**Computed transverse speed of sound, elastic constant C12 and elastic constant C44 of selected crystals of space group P3m1 that contain tellurium**

For 13 crystals of space group P3m1 that contain tellurium, the transverse speed of sound, elastic constant C12 and elastic constant C44 given here were calculated with SevenNet-0, using SevenNet 0.13.0. The column giving the mean atomic mass follows from the formula and therefore carries no computational uncertainty.

| crystal | mean atomic mass (u) | transverse speed of sound (km/s) | C12 (GPa) | C44 (GPa) |
|---|---|---|---|---|
| NaAlTe2 | 76.29 | 1.1 | 15 | 2.1 |
| Hg3TeS2 | 132.25 | 1.1 | 31 | 6.9 |
| Hg4TeSe3 | 145.86 | 1.0 | 36 | 7.4 |
| Hg6TeSe5 | 143.83 | 1.0 | 37 | 7.6 |
| Cd3TeSeS | 95.98 | 1.5 | 32 | 10.2 |
| Cd6TeSe5 | 99.74 | 1.5 | 36 | 10.4 |
| Cd7HgTe2S6 | 89.69 | 1.5 | 37 | 10.7 |
| Mg2HgTe2Se | 97.23 | 1.6 | 26 | 11.3 |
| Zn2TeS | 72.60 | 1.7 | 45 | 11.6 |
| Zn6TeSe5 | 76.23 | 2.0 | 45 | 17.2 |
| Zn4TeSe2S | 72.39 | 2.0 | 46 | 17.3 |
| Zn6TeSeS4 | 60.59 | 2.3 | 50 | 20.0 |
| Be7HgTe2S6 | 44.45 | 2.6 | 46 | 25.8 |

Going down the group in the series Zn6TeSe5 2.0 km/s, Cd6TeSe5 1.5 km/s, Hg6TeSe5 1.0 km/s, the transverse speed of sound falls at each step. The elastic constant C44 and the transverse speed of sound tend to increase together: where the elastic constant C44 is higher, the transverse speed of sound is mostly higher too.

One departure from this pattern concerns Hg4TeSe3 and NaAlTe2. The elastic constant C44 of Hg4TeSe3 is higher (7.4 GPa against 2.1 GPa), while its transverse speed of sound is lower (1.0 km/s against 1.1 km/s). Hg6TeSe5 and Hg3TeS2 likewise depart from the tendency: Hg6TeSe5 has the higher elastic constant C44 (7.6 GPa against 6.9 GPa), but its transverse speed of sound of 1.0 km/s is lower than that of Hg3TeS2, which is 1.1 km/s.

These results do not indicate whether every crystal listed can be prepared. Some of them have not been made and exist only in calculations.